For 8 germanium vacancies, I give the outward shift of the neighbours, maximum gap near the Fermi level, maximum shift of a host atom and maximum atomic spin moment below. These are calculated values, obtained with PBEsol as implemented in the unnamed code.

```
crystal     crystal structure                                      defect  mean outward shift of neighbours (Å)  max. gap near the Fermi level (eV)  max. shift of a host atom (Å)  max. spin moment of an atom (μB)
Si2Ge3SnN8                R3m                Ge vacancy, cell of 27 atoms                                 0.143                               0.980                           0.28                              0.50
SiGe5N8                    Cc  Ge vacancy (site 5 of 5), cell of 27 atoms                                 0.031                               1.733                           0.24                              0.65
Si3Ge3N8                  P-6                Ge vacancy, cell of 41 atoms                                 0.031                               2.470                           0.22                              0.67
MgGa2GeN4                 I-4                Ge vacancy, cell of 39 atoms                                 0.357                               1.230                           0.36                              0.56
GeC                      P3m1  Ge vacancy (site 4 of 5), cell of 29 atoms                                 0.175                               1.099                           0.18                              0.38
YNbGe2O8                  I-4  Ge vacancy (site 1 of 2), cell of 23 atoms                                 0.105                               2.469                           0.17                              0.61
ZrHfGe2O8                 I-4  Ge vacancy (site 2 of 2), cell of 23 atoms                                 0.171                               3.333                           0.19                              0.64
GeO2                   P3_221                Ge vacancy, cell of 26 atoms                                -0.207                               1.660                           0.63                              0.84
```

The outward shift of the neighbours and the maximum atomic spin moment tend to move in opposite directions in this table. The Ge vacancy in MgGa2GeN4 and the Ge vacancy in Si2Ge3SnN8 do not fit the tendency. With 0.357 Å against 0.143 Å, the Ge vacancy in MgGa2GeN4 has the larger outward shift of the neighbours, while its maximum atomic spin moment of 0.56 μB is larger than the 0.50 μB of the Ge vacancy in Si2Ge3SnN8.